The values below are calculated, not measured. They give the gap between filled and empty levels and maximum shift of a host atom of 15 point defects in crystals that contain lead, from r2SCAN runs in the unnamed plane-wave code.

```
crystal	crystal structure	defect	gap between filled and empty levels (eV)	max. shift of a host atom (Å)
Pb7TeSeS5	R3m	Se-on-S antisite (site 3 of 5), cell of 42 atoms	0.7	0.06
Sn3PbTe4	Pm-3m	Pb vacancy, cell of 31 atoms	0.0	0.06
SnPb5Se2S4	Cmmm	Se vacancy (site 1 of 2), cell of 23 atoms	0.0	0.13
SnPb6Se6S	R3m	Pb vacancy (site 3 of 6), cell of 41 atoms	0.0	0.16
Mg3Pb4Se4S3	R3m	Pb-on-Mg antisite (site 3 of 3), cell of 42 atoms	0.7	0.24
Sn3Pb3Se5S	P3m1	Sn vacancy (site 2 of 3), cell of 35 atoms	0.0	0.33
PbSe	rock salt	Pb interstitial, cell of 33 atoms	0.0	0.48
Sn4Pb2Se3S3	Pm	Pb vacancy (next to 5 S and 1 Se), cell of 23 atoms	0.3	0.52
PbSO3	P2_1/m	Li interstitial, cell of 41 atoms	0.0	0.53
CdPbAs2	I-42d	As vacancy, cell of 31 atoms	0.0	0.56
SnPbTeS	R3m	Te vacancy, cell of 27 atoms	0.0	0.73
Si3Ge6SnPb2	P31m	Pb vacancy, cell of 35 atoms	0.0	0.73
Ti3PbO8	Cmmm	O vacancy (next to 1 O, 1 Pb and 2 Ti), cell of 23 atoms	2.0	0.83
Pb7Se2S5	C2/m	Pb interstitial, cell of 29 atoms	0.2	1.46
PbSb2S3O3	Cm	Sb vacancy, cell of 26 atoms	0.6	1.64
```

Split the table in two. The 3 crystals that contain oxygen have a mean maximum shift of a host atom of 1.00 Å. The remaining ones average 0.46 Å. Knowing the gap between filled and empty levels of a crystal here does not tell us much about its maximum shift of a host atom.